# Results table: volume per atom and density of crystals that contain boron

For 12 crystals that contain boron, the volume per atom and density were calculated in GPAW at the PBEsol level and are listed below. Mean atomic mass in the table comes from the chemical formula, not from the calculations.

\begin{tabular}{lrrr}
\hline
crystal & volume per atom (Å³) & mean atomic mass (u) & density (g/cm³) \\
\hline
B6As (R-3m) & 9.2 & 20 & 3.620 \\
Al2GaBAs4 (P-42m) & 20.4 & 54 & 4.419 \\
CeB6 (Pm-3m) & 9.8 & 29 & 4.972 \\
K3Ta3B2O12 (P-62m) & 13.1 & 44 & 5.518 \\
Ga2BSb2As (Imm2) & 22.8 & 78 & 5.699 \\
AlFe2B2 (Cmmm) & 9.0 & 32 & 5.927 \\
CrFe2B3 (Amm2) & 8.0 & 33 & 6.772 \\
V10SiPbB4 (I422) & 11.7 & 49 & 6.976 \\
FeCoB2 (Pmn2\_1) & 7.7 & 34 & 7.357 \\
NbMnB (P-62m) & 10.9 & 53 & 8.081 \\
TaV3B4 (Cm) & 9.5 & 47 & 8.205 \\
TiTa2VB4 (P2/m) & 11.2 & 63 & 9.360 \\
\hline
\end{tabular}

Crystals with a higher mean atomic mass mostly have a larger volume per atom as well, though not in every case. Compare FeCoB2 with B6As. The mean atomic mass of FeCoB2 is higher (34 u against 20 u), yet its volume per atom (7.7 Å³) is smaller than that of B6As (9.2 Å³). Comparing NbMnB with K3Ta3B2O12 gives another exception. The mean atomic mass is higher for NbMnB (53 u, compared with 44 u for K3Ta3B2O12), yet the volume per atom of NbMnB is smaller (10.9 Å³, compared with 13.1 Å³ for K3Ta3B2O12).